**Computed density and formation energy of crystals that contain lutetium**

The table lists the density and formation energy of 14 crystals that contain lutetium, calculated with MACE-MPA-0 in MACE.

| crystal | density (g/cm³) | formation energy (eV/atom) |
|---|---|---|
| Lu2ScAlO6 (R3) | 7.236 | −3.537 |
| Lu3NbO7 (Cmcm) | 8.659 | −3.477 |
| KLuHf2O6 (Pmm2) | 7.866 | −3.357 |
| Lu3GaO6 (Cm) | 8.432 | −3.261 |
| LuNbO4 (Pmc2_1) | 7.514 | −3.192 |
| LuPO4 (P2_1/c) | 6.734 | −3.155 |
| Lu2ScAlO6 (P4/mmm) | 7.646 | −3.137 |
| NaLuTi2O6 (Amm2) | 5.432 | −3.110 |
| LaLuGa2O6 (P4/mmm) | 7.949 | −2.628 |
| LuCuO2 (R-3m) | 7.653 | −2.595 |
| LuZrNO2 (Pmma) | 7.334 | −2.367 |
| Lu2Co5RuB4 (Cmmm) | 9.857 | −0.517 |
| LuAl7Au3 (R-3c) | 8.050 | −0.491 |
| Lu2Al2SiGe (Imm2) | 7.039 | −0.490 |

The density spans from 5.432 g/cm³ for NaLuTi2O6 to 9.857 g/cm³ for Lu2Co5RuB4. Ordering the crystals by formation energy does not produce a recognizable trend in the density. Although their formation energy is almost equal, at −3.137 eV/atom for Lu2ScAlO6 (P4/mmm) and −3.110 eV/atom for NaLuTi2O6, the two differ clearly in density: 7.646 g/cm³ against 5.432 g/cm³.